## Crystals that contain sodium: effective hole mass and volume per atom

Calculated effective hole mass and volume per atom for 14 crystals that contain sodium follow. Method: LDA, program: GPAW.

```
crystal              hole mass (mₑ)  volume per atom (Å³)
NaLi2Sb (Heusler)              0.24                  18.4
NaLi2Bi (Heusler)              0.13                  19.8
Na3Lu2YS6 (C2/m)               0.48                  20.6
Na2In2SeS3 (Cm)                0.73                  20.6
Na3LuY2S6 (C2/m)               0.50                  20.9
NaCaP (P-62m)                  0.43                  21.3
NaMgAs (P4/nmm)                0.26                  21.8
NaGaS2 (I-42d)                 0.58                  21.9
Na2In2Se3S (Cm)                0.61                  22.0
Na2SrGeS4 (I-42m)              1.17                  22.6
RbNa5S6 (Amm2)                 1.25                  22.6
NaGaTe2 (I-42d)                0.34                  31.6
Na2Mg3Te4 (P-43m)              0.48                  32.0
RbNaPb2Cl6 (P4/mmm)            0.14                  33.2
```

Within these crystals, volume per atom says little about effective hole mass. Of all entries, RbNaPb2Cl6 shows the largest volume per atom (33.2 Å³) and NaLi2Sb the smallest (18.4 Å³).

LDA usually gives volumes slightly smaller than measured, and so densities slightly too high.